Outward shift of the neighbours, maximum shift of a host atom and defect formation energy of magnesium vacancies

The table below lists the outward shift of the neighbours, maximum shift of a host atom and defect formation energy of 12 magnesium vacancies, as calculated with SevenNet-l3i5 in SevenNet.

<table>
<tr><th>crystal</th><th>crystal structure</th><th>defect</th><th>mean outward shift of neighbours (Å)</th><th>max. shift of a host atom (Å)</th><th>defect formation energy (eV)</th></tr>
<tr><td>Mg3P2</td><td>P-3m1</td><td>Mg vacancy (6-fold site), cell of 29 atoms</td><td>0.153</td><td>0.25</td><td>1.59</td></tr>
<tr><td>LuMg6Sc</td><td>P-6m2</td><td>Mg vacancy (site 1 of 2), cell of 23 atoms</td><td>-0.011</td><td>0.10</td><td>1.15</td></tr>
<tr><td>MgAlGaO4</td><td>Imma</td><td>Mg vacancy, cell of 27 atoms</td><td>0.101</td><td>0.13</td><td>8.37</td></tr>
<tr><td>MgSiO3</td><td>R32</td><td>Mg vacancy, cell of 39 atoms</td><td>0.069</td><td>0.35</td><td>7.24</td></tr>
<tr><td>Mg5Pb</td><td>R32</td><td>Mg vacancy (next to 9 Mg and 3 Pb), cell of 23 atoms</td><td>-0.034</td><td>0.10</td><td>0.43</td></tr>
<tr><td>Mg5ZnO6</td><td>Cmmm</td><td>Mg vacancy (site 1 of 3), cell of 23 atoms</td><td>0.116</td><td>0.20</td><td>7.40</td></tr>
<tr><td>CsMgCl3</td><td>P6_3/mmc</td><td>Mg vacancy, cell of 29 atoms</td><td>0.326</td><td>0.34</td><td>6.43</td></tr>
<tr><td>MgO</td><td>wurtzite</td><td>Mg vacancy, cell of 47 atoms</td><td>0.299</td><td>0.51</td><td>3.05</td></tr>
<tr><td>MgZn3O4</td><td>Amm2</td><td>Mg vacancy, cell of 31 atoms</td><td>0.222</td><td>0.24</td><td>7.71</td></tr>
<tr><td>MgZnF4</td><td>Cmmm</td><td>Mg vacancy, −2% biaxial strain in the (001) plane, cell of 23 atoms</td><td>0.157</td><td>0.19</td><td>11.99</td></tr>
<tr><td>Mg7Zn</td><td>P-6m2</td><td>Mg vacancy (site 3 of 3), cell of 71 atoms</td><td>-0.035</td><td>0.04</td><td>0.56</td></tr>
<tr><td>MgPb3Se4</td><td>R-3m</td><td>Mg vacancy, cell of 31 atoms</td><td>0.117</td><td>0.12</td><td>2.72</td></tr>
</table>

A larger outward shift of the neighbours is usually accompanied by a larger maximum shift of a host atom in this table. Not every crystal fits. The Mg vacancy in MgZnF4 has a larger outward shift of the neighbours than the Mg vacancy in MgSiO3 (0.157 Å against 0.069 Å), but a smaller maximum shift of a host atom (0.19 Å against 0.35 Å). The outward shift of the neighbours ranges from -0.035 Å for the Mg vacancy in Mg7Zn to 0.326 Å for the Mg vacancy in CsMgCl3. Defect energies are for neutral defects, with atoms exchanged with the pure elements.